**Values of shear modulus, volume per atom, longitudinal speed of sound and elastic constant C12 in crystals that contain oxygen**

This table covers 7 crystals that contain oxygen. Their shear modulus, volume per atom, longitudinal speed of sound and elastic constant C12 were obtained from calculations with PET-OMat-S in UPET.

```
crystal    structure  shear modulus (GPa)  volume per atom (Å³)  longitudinal speed of sound (km/s)  C12 (GPa)
HfO2        fluorite                116.3                  10.9                                 6.1       91.2
ScNi2RuO6         R3                 74.8                  10.9                                 7.0      131.3
LaLuAl2O6      P-3m1                 67.9                  12.5                                 6.4      119.2
Hf2FeAgO6         R3                 55.6                  12.4                                 5.3      160.5
Tl2MoO6        P-31m                 54.4                  13.2                                 5.1      119.9
CuRhO2          R-3m                 32.2                  12.0                                 5.4       92.6
BeCd3O4        I-42m                 32.0                  13.7                                 5.0      100.4
```

No consistent trend connects the elastic constant C12 with the volume per atom in this table. Among the crystals listed, Hf2FeAgO6 has the highest elastic constant C12, at 160.5 GPa, and HfO2 the lowest elastic constant C12, at 91.2 GPa.